Calculations with LDA in VASP supply the mean nearest-neighbour distance and effective hole mass of 12 crystals of three elements, and these values make up the table below.

```
crystal   structure  mean nearest-neighbour distance (Å)  hole mass (mₑ)
SiGeO4         P2_1                                1.658            2.46
MgSiN2       Pna2_1                                1.816            1.39
TiSiC2          R3m                                1.918            1.38
LuTaO4           Pc                                1.947            2.46
HfTiO4        I-4m2                                1.963            2.38
CaTiN2        I-42d                                2.020            1.01
TaNbN2         Imm2                                2.196            0.15
FeRuS4         P2/m                                2.224            0.83
Ga2AsP       Pmn2_1                                2.356            0.15
PtSnS4         P2/m                                2.410            0.43
BaSr5O6       P-62m                                2.501            0.76
HfHg2Se4        I-4                                2.547            0.86
```

On the whole, crystals with a larger effective hole mass have a smaller mean nearest-neighbour distance. The tendency does not hold in every case. Compare HfHg2Se4 and TaNbN2: the former has the larger effective hole mass (0.86 mₑ against 0.15 mₑ), but its mean nearest-neighbour distance is larger (2.547 Å against 2.196 Å).